Each row gives distance to the site's neighbours and change in volume per atom for one of 11 point defects in crystals that contain oxygen. The numbers were calculated with MACE-MPA-0+D3(BJ), using MACE.

```
crystal    crystal structure                      defect  mean distance to neighbours (Å)  change in volume (%)
ZnCdO2                  P3m1                      25% Mg                           2.0145                 -0.18
LaLuO3                  P3m1                    16.7% Hf                           2.1538                 -0.14
Zr3HfO8                P-4m2                     6.25% N                           2.0933                  0.41
LiNbO2              P6_3/mmc  Zr-doped, cell of 32 atoms                           2.1996                  0.67
Ta3NbO10                  Cm   F-doped, cell of 28 atoms                           2.1969                  0.75
Hf2N2O                  C2/m                     16.7% C                           2.1850                  0.94
ZnAg2SiO4                 Pc  In-doped, cell of 32 atoms                           2.0657                  2.62
GeO2                P4_12_12  Co-doped, cell of 24 atoms                           1.8051                  3.28
La2O3                  P-3m1  Se-doped, cell of 45 atoms                           2.7637                  3.96
SrTiO3      cubic perovskite                      25% Bi                           2.1363                  8.45
TiSiO4                  Cmmm                       25% F                           2.1582                  9.46
```

The largest distance to the site's neighbours in the table belongs to Se-doped La2O3, at 2.7637 Å. The smallest belongs to Co-doped GeO2, at 1.8051 Å. We see no clear pattern between change in volume per atom and distance to the site's neighbours in this set.